Here the minimum direct gap and effective electron mass of 6 crystals of space group P-3m1 are shown. Each value was calculated in the unnamed code, with LDA as the method.

```
crystal     minimum direct gap (eV)  electron mass (mₑ)
YAl2N3                         1.24               0.343
HfTl4SnF12                     4.13               0.689
Tl4GeSnF12                     4.05               0.615
InAlN2                         1.65               0.208
ScInN2                         1.23               0.187
GaInN2                         0.93               0.102
```

The smallest minimum direct gap in this set, 0.93 eV, belongs to GaInN2, and the largest minimum direct gap, 4.13 eV, belongs to HfTl4SnF12. It can be seen that minimum direct gap and effective electron mass mostly rise together: the crystals with a larger minimum direct gap usually have a larger effective electron mass. An exception to this tendency is formed by InAlN2 and YAl2N3. The minimum direct gap of InAlN2 is larger (1.65 eV against 1.24 eV), yet its effective electron mass (0.208 mₑ) is smaller than that of YAl2N3 (0.343 mₑ). The 3 crystals that contain indium have a mean minimum direct gap of 1.27 eV. For the others, a mean of 3.14 eV is found.